# Calculated minimum direct gaps of crystals that contain oxygen

Below are calculated values of minimum direct gaps for 10 crystals that contain oxygen. The calculations used PBE in GPAW. The geometries used here come from an earlier relaxation with PBEsol. Mean atomic masses are taken from the formulas.

```
crystal            minimum direct gap (eV)  mean atomic mass (u)
In2O3 (Ia-3)                         1.136                 55.53
LuYAl2O6 (P-3m1)                     4.000                 41.38
Sc2ZrPbO6 (I-42m)                    2.743                 48.43
Hf3TiO8 (C222)                       2.961                 59.28
BaSrZrHfO6 (Pmmm)                    3.524                 59.07
TiTeO4 (Cmmm)                        0.913                 39.91
ZnBe2Cd3O6 (P1)                      0.775                 43.05
SrZrAl2O6 (R32)                      3.596                 32.88
ZnGa2GeO6 (I4/m)                     0.534                 37.34
ScInO3 (I4/mcm)                      1.372                 41.55
```

No clear link between minimum direct gap and mean atomic mass appears here. The minimum direct gap is largest for LuYAl2O6, with 4.000 eV. It is smallest for ZnGa2GeO6, with 0.534 eV. The calculations say nothing about whether these crystals can be made. Some have only been computed.